We calculated maximum shift of a host atom and defect formation energy for 14 point defects in crystals that contain tellurium. The method was SevenNet-0 and the program was SevenNet. The results are collected in the table below.

```
crystal     crystal structure                                                      defect  max. shift of a host atom (Å)  defect formation energy (eV)
Y4Te4SeS                 Imm2          Y vacancy (next to 1 S and 2 Se), cell of 29 atoms                            2.0                         3.920
Ca4Te3Se                Pm-3m                                Se vacancy, cell of 31 atoms                            0.3                         2.607
SnTe                rock salt                                Te vacancy, cell of 31 atoms                            0.1                         1.538
InBi2SbTe6                  –           Bi vacancy (site 2 of 2), sheet, cell of 19 atoms                            2.0                         1.449
Pb6Te2Se3S               P3m1                                 S vacancy, cell of 47 atoms                            0.1                         1.349
PbTe                rock salt                                Te vacancy, cell of 31 atoms                            0.1                         1.280
ZnHg2TeS2                Imm2                         Hg-on-Te antisite, cell of 30 atoms                            0.2                         1.108
PtTe2               CdI2 type                            H interstitial, cell of 28 atoms                            0.7                         0.618
HgPb3Te3Se               Amm2        Te vacancy (next to 2 Hg and 4 Pb), cell of 31 atoms                            1.0                         0.513
LaYTe6                      –  Te vacancy (next to 4 Te and 2 Y), sheet, cell of 31 atoms                            0.1                         0.315
KLaTe2                   R-3m                            K interstitial, cell of 29 atoms                            0.5                         0.082
PdPtTeS                  Pmm2                         Pd-on-Pt antisite, cell of 32 atoms                            0.1                        −0.220
Te                      Pm-3m                            O interstitial, cell of 33 atoms                            0.4                        −0.555
MgHgTeSe                 P3m1                            O interstitial, cell of 37 atoms                            1.2                        −1.260
```

Put the maximum shift of a host atom column next to the defect formation energy column and no pattern appears. In this set there is no clear link between them. All defects here carry no charge, and their energies refer to atoms exchanged with the pure elements.